### Table of mean nearest-neighbour distance and density of states near the Fermi level: sheets that contain bromine

Listed below are 8 sheets that contain bromine with their mean nearest-neighbour distance and density of states near the Fermi level. All values were calculated with PBEsol, using Quantum ESPRESSO.

| crystal | mean nearest-neighbour distance (Å) | DOS within 0.2 eV of the Fermi level (states/eV per atom) |
|---|---|---|
| NiSBr | 2.274 | 0.6 |
| CoPtBr4 | 2.499 | 1.2 |
| VFeBr6 | 2.489 | 1.5 |
| CoBr2 | 2.529 | 1.7 |
| CoPdBr4 | 2.526 | 1.4 |
| TiBrO | 2.187 | 0.5 |
| TiPBr | 2.467 | 0.2 |
| WBrN | 2.234 | 0.5 |

The lowest density of states near the Fermi level is that of TiPBr, 0.2 states/eV per atom. The highest is that of CoBr2, 1.7 states/eV per atom. A higher density of states near the Fermi level tends to go with a larger mean nearest-neighbour distance, though not in every case.

Not every pair follows the tendency. TiBrO has a higher density of states near the Fermi level than TiPBr (0.5 states/eV per atom and 0.2 states/eV per atom), but its mean nearest-neighbour distance is smaller (2.187 Å and 2.467 Å). Taking the 3 crystals that contain cobalt, the density of states near the Fermi level averages 1.4 states/eV per atom, against 0.7 states/eV per atom for the remainder.